For 17 crystals of space group R-3, the density and volume per atom were calculated with r2SCAN+rVV10 using the unnamed plane-wave code, and the values are given below.

```
crystal,density (g/cm³),volume per atom (Å³)
ScCl3,2.46,25.5
MgSiO3,3.83,8.7
FeCuC2O6,4.28,9.3
Cu2ReCl6,4.58,21.2
CaGeO3,4.65,11.5
MgCoO3,4.72,9.2
Ag2ReCl6,5.03,22.5
CaSnO3,5.18,13.2
CdSiO3,6.10,10.3
La2ScFeO6,6.25,12.6
NaBiO3,6.61,14.1
CoSnO3,6.67,11.2
ZnSnO3,6.83,11.3
CaPbO3,6.86,14.3
Ba2LaTaO6,7.15,16.0
CdSnO3,7.20,12.9
ZnPbO3,8.77,12.1
```

Across these crystals, the volume per atom gives no clear indication of the density. For each crystal, the density is calculated by dividing the mean atomic mass, in u, by the volume per atom, in Å³, and multiplying by 1.6605 to obtain g/cm³. The smallest volume per atom was calculated for MgSiO3 and the largest for ScCl3, with values of 8.7 Å³ and 25.5 Å³ respectively. The 3 crystals that contain chlorine have a mean volume per atom of 23.1 Å³. For the others, the mean is 11.9 Å³.